**Table of volume per atom and density for crystals of two elements**

Here I have collected volume per atom and density for 16 crystals of two elements. All values were calculated with PBEsol, using ABINIT 10.8.3.

| crystal | volume per atom (Å³) | density (g/cm³) |
|---|---|---|
| Al2O3 (P-3m1) | 12.42 | 2.73 |
| PbO2 (fluorite) | 12.69 | 10.43 |
| TiOs (CsCl type) | 14.39 | 13.74 |
| ZnAg (CsCl type) | 15.21 | 9.46 |
| TaRu (P4/mmm) | 15.46 | 15.15 |
| ScSi (Cmcm) | 17.65 | 3.44 |
| Ti2Sn (P6_3/mmc) | 17.75 | 6.69 |
| MoS2 (P6_3/mmc) | 17.88 | 4.96 |
| IrSn2 (fluorite) | 21.22 | 11.21 |
| TaSe2 (CdI2 type) | 21.34 | 8.79 |
| GaSb (I-4m2) | 22.87 | 6.95 |
| SnS (Cmcm) | 23.08 | 5.42 |
| HgS (P3_221) | 23.37 | 8.27 |
| InP (zinc blende) | 25.17 | 4.81 |
| HgTe (I-4m2) | 26.68 | 10.21 |
| HfTe2 (CdI2 type) | 28.97 | 8.29 |

Volume per atom and density do not appear to be connected in any clear way here. Density is the mean atomic mass divided by the volume per atom. With the mass in u and the volume in Å³, multiplying by 1.6605 gives the density in g/cm³. Of all entries, HfTe2 shows the largest volume per atom (28.97 Å³) and Al2O3 the smallest (12.42 Å³).